# Crystals with the rutile structure: volume per atom and lattice parameter c

We ran r2SCAN calculations in GPAW for 11 crystals with the rutile structure and report their volume per atom and lattice parameter c in the following table.

<table>
<tr><th>crystal</th><th>volume per atom (Å³)</th><th>c (Å)</th></tr>
<tr><td>RuO2</td><td>10.338</td><td>3.1029</td></tr>
<tr><td>HfO2</td><td>12.587</td><td>3.2219</td></tr>
<tr><td>SiSe2</td><td>21.840</td><td>3.5228</td></tr>
<tr><td>CaF2</td><td>15.933</td><td>3.5655</td></tr>
<tr><td>OsS2</td><td>17.302</td><td>3.6712</td></tr>
<tr><td>RuSe2</td><td>20.322</td><td>3.8350</td></tr>
<tr><td>CaCl2</td><td>28.407</td><td>4.1662</td></tr>
<tr><td>PbSe2</td><td>30.861</td><td>4.1758</td></tr>
<tr><td>CaBr2</td><td>33.768</td><td>4.3671</td></tr>
<tr><td>CaI2</td><td>42.961</td><td>4.6696</td></tr>
<tr><td>CaC2</td><td>17.196</td><td>5.3255</td></tr>
</table>

At the top of the range in volume per atom sits CaI2 with 42.961 Å³, and at the bottom RuO2 with 10.338 Å³. In most cases, the crystal with the larger lattice parameter c also has the larger volume per atom. An example that does not fit is CaC2, whose lattice parameter c (5.3255 Å) is larger than that of CaCl2 (4.1662 Å), although its volume per atom (17.196 Å³) is smaller than that of CaCl2 (28.407 Å³). For CaF2 15.933 Å³, CaCl2 28.407 Å³, CaBr2 33.768 Å³, CaI2 42.961 Å³, where one element moves down a group, the volume per atom rises at every step. For the 5 entries that contain calcium, the volume per atom averages 27.653 Å³. The remaining entries average 18.875 Å³.